This table gives the volume per atom and formation energy of 12 crystals of space group I4/mmm. The values come from MACE-MPA-0 calculations run in MACE 0.3.16. No calculation was needed for the mean atomic mass. The formula determines it.

| crystal | volume per atom (Å³) | mean atomic mass (u) | formation energy (eV/atom) |
|---|---|---|---|
| Ti3Nb2N5 | 10.14 | 39.94 | -1.4469 |
| Nb2CrN3 | 10.47 | 46.64 | -0.7547 |
| Hf2Mo3N5 | 11.08 | 71.49 | -0.8765 |
| Zr2HfCN2 | 12.25 | 66.83 | -1.5549 |
| V4Pd5 | 14.53 | 81.76 | -0.1873 |
| LuNi2Si2 | 14.69 | 69.71 | -0.8401 |
| VPd3 | 14.82 | 92.55 | -0.2458 |
| AlPd8 | 15.20 | 97.59 | -0.3019 |
| TlNi2S2 | 18.15 | 77.18 | -0.3220 |
| YPd2Ge2 | 18.45 | 89.40 | -0.8118 |
| LaRu2Ge2 | 19.30 | 97.26 | -0.6960 |
| Pb3SeO2 | 22.73 | 122.09 | -0.7349 |

Among these crystals, the volume per atom is largest for Pb3SeO2 (22.73 Å³). It is smallest for Ti3Nb2N5 (10.14 Å³). The mean atomic mass mostly rises with the volume per atom. Crystals with a larger volume per atom usually show a higher mean atomic mass. TlNi2S2 and VPd3 form an exception. The volume per atom of TlNi2S2 is 18.15 Å³, against 14.82 Å³ for VPd3. The mean atomic mass of TlNi2S2 is 77.18 u, which is lower than the 92.55 u of VPd3. The mean volume per atom is 10.98 Å³ for the 4 crystals that contain nitrogen. It is 17.23 Å³ for the remaining crystals.